**Densities of states near the Fermi level in a set of crystals that contain tellurium**

Below are 6 crystals that contain tellurium. Their densities of states near the Fermi level come from rVV10 calculations carried out in Quantum ESPRESSO. Each crystal structure had been relaxed with PBE+D3(BJ) beforehand. The formula alone fixes the mean atomic mass, so this column is not a calculated result.

```
crystal          DOS within 0.2 eV of the Fermi level (states/eV per atom)  mean atomic mass (u)
TiTeSe (P3m1)                                                         0.41                 84.81
ZrTeSe (P3m1)                                                         0.25                 99.27
Ga3InTe4 (P3m1)                                                       0.03                104.30
GaSbTe3 (R3m)                                                         0.35                114.86
ReTeS (R3m)                                                           0.60                115.29
HfTeSe (P3m1)                                                         0.21                128.35
```

The density of states near the Fermi level ranges from 0.03 states/eV per atom for Ga3InTe4 to 0.60 states/eV per atom for ReTeS. Sorting the crystals by mean atomic mass gives no clear pattern in their density of states near the Fermi level.

One element descends its group in the series TiTeSe 0.41 states/eV per atom, ZrTeSe 0.25 states/eV per atom, HfTeSe 0.21 states/eV per atom, and the density of states near the Fermi level becomes smaller at each step. Although the mean atomic mass of GaSbTe3 (114.86 u) is close to that of ReTeS (115.29 u), their densities of states near the Fermi level differ clearly: 0.35 states/eV per atom against 0.60 states/eV per atom.